## Volume per atom, electronic permittivity, minimum direct gap and transverse speed of sound across crystals that contain tantalum

Below are 7 crystals that contain tantalum with their volume per atom, electronic permittivity, minimum direct gap and transverse speed of sound, all computed at the PBEsol level using VASP 6.6.1.

| crystal | volume per atom (Å³) | electronic relative permittivity | minimum direct gap (eV) | transverse speed of sound (km/s) |
|---|---|---|---|---|
| TaIrGe (half-Heusler) | 17.7 | 18.28 | 1.63 | 2.4 |
| ScTaPb2O6 (Amm2) | 13.6 | 6.25 | 2.73 | 2.4 |
| YScTaNbO8 (P2) | 12.0 | 5.07 | 3.90 | 2.5 |
| LuYTa2O8 (P2) | 11.8 | 4.73 | 4.36 | 2.9 |
| LaTaSi2O8 (I-4m2) | 11.8 | 4.29 | 3.16 | 3.5 |
| Li3TaS4 (P-43m) | 27.3 | 3.05 | 3.45 | 1.6 |
| Rb2KTaO8 (I-42m) | 16.0 | 2.77 | 3.33 | 1.7 |

In this set, the transverse speed of sound is highest for LaTaSi2O8 (3.5 km/s) and lowest for Li3TaS4 (1.6 km/s). Across the table, transverse speed of sound and volume per atom mostly move in opposite directions, a higher transverse speed of sound usually meaning a smaller volume per atom. Despite a transverse speed of sound of 2.4 km/s, higher than the 1.7 km/s of Rb2KTaO8, TaIrGe has a volume per atom of 17.7 Å³, which is larger than the 16.0 Å³ of Rb2KTaO8.